Calculated maximum atomic spin moment and maximum gap near the Fermi level of point defects in crystals that contain silicon

In the table, 8 point defects in crystals that contain silicon appear with their maximum atomic spin moment and maximum gap near the Fermi level. Each value was calculated with PBE+D3(BJ) in Quantum ESPRESSO. Before these calculations, the crystal structures had been relaxed with PBEsol.

```json
[
  {"crystal": "SiGeSn2O8", "crystal structure": "I-4", "defect": "Sn vacancy (8-fold site), cell of 23 atoms", "max. spin moment of an atom (μB)": 0.426, "max. gap near the Fermi level (eV)": 1.5},
  {"crystal": "SiGeO4", "crystal structure": "C222_1", "defect": "In-doped, cell of 24 atoms", "max. spin moment of an atom (μB)": 0.146, "max. gap near the Fermi level (eV)": 4.0},
  {"crystal": "K2SiF6", "crystal structure": "Fm-3m", "defect": "F vacancy, cell of 35 atoms", "max. spin moment of an atom (μB)": 0.093, "max. gap near the Fermi level (eV)": 4.8},
  {"crystal": "Si3N4", "crystal structure": "I-43d", "defect": "Bi-doped, cell of 28 atoms", "max. spin moment of an atom (μB)": 0.129, "max. gap near the Fermi level (eV)": 1.7},
  {"crystal": "Zn2SiO4", "crystal structure": "I-42d", "defect": "Zn vacancy, cell of 27 atoms", "max. spin moment of an atom (μB)": 0.182, "max. gap near the Fermi level (eV)": 3.0},
  {"crystal": "Si3Ge3N8", "crystal structure": "R3", "defect": "N vacancy (next to 2 Ge and 1 Si), cell of 27 atoms", "max. spin moment of an atom (μB)": 0.070, "max. gap near the Fermi level (eV)": 0.9},
  {"crystal": "Si2GeN4", "crystal structure": "Pm", "defect": "Ge vacancy (site 1 of 2), cell of 27 atoms", "max. spin moment of an atom (μB)": 0.662, "max. gap near the Fermi level (eV)": 2.8},
  {"crystal": "In2Si2O7", "crystal structure": "C2/m", "defect": "14.3% N", "max. spin moment of an atom (μB)": 0.472, "max. gap near the Fermi level (eV)": 1.2}
]
```

Comparing the columns for maximum gap near the Fermi level and maximum atomic spin moment revealed no clear tendency in either direction. The maximum gap near the Fermi level was largest for the F vacancy in K2SiF6 and smallest for the N vacancy in Si3Ge3N8, with values of 4.8 eV and 0.9 eV.